# Table of maximum atomic spin moments for crystals that contain oxygen

This table contains 8 crystals that contain oxygen. Their maximum atomic spin moments were computed with r2SCAN in VASP 6.6.1. Before the present calculations, all structures had been relaxed using PBE+U. Unlike the other columns, the mean atomic mass is derived directly from the formula rather than calculated.

```
crystal	max. spin moment of an atom (μB)	mean atomic mass (u)
FeWSn2O6 (C2/m)	3.67	57.3
Sr2CrRuO6 (I4/m)	2.74	42.4
Ca2VAsO6 (Cmc2_1)	1.78	30.2
Ca8MnGe2O14 (Imm2)	2.79	29.8
Li2MnGeO5 (P4/nmm)	2.71	24.6
Ca2FeB2O6 (P2_1/c)	3.64	23.1
CaV2B2O7 (R-3c)	1.81	23.0
Mg3AlFeO6 (R3m)	4.14	22.9
```

The largest maximum atomic spin moment in the table is found for Mg3AlFeO6 (4.14 μB), the smallest for Ca2VAsO6 (1.78 μB). Within this set, the maximum atomic spin moment gives no clear indication of the mean atomic mass.

Averaged over the 3 crystals that contain iron, the maximum atomic spin moment is 3.82 μB, compared with 2.37 μB for the rest of the table. FeWSn2O6 and Ca2FeB2O6 have nearly the same maximum atomic spin moment (3.67 μB and 3.64 μB), but clearly different values of mean atomic mass (57.3 u and 23.1 u).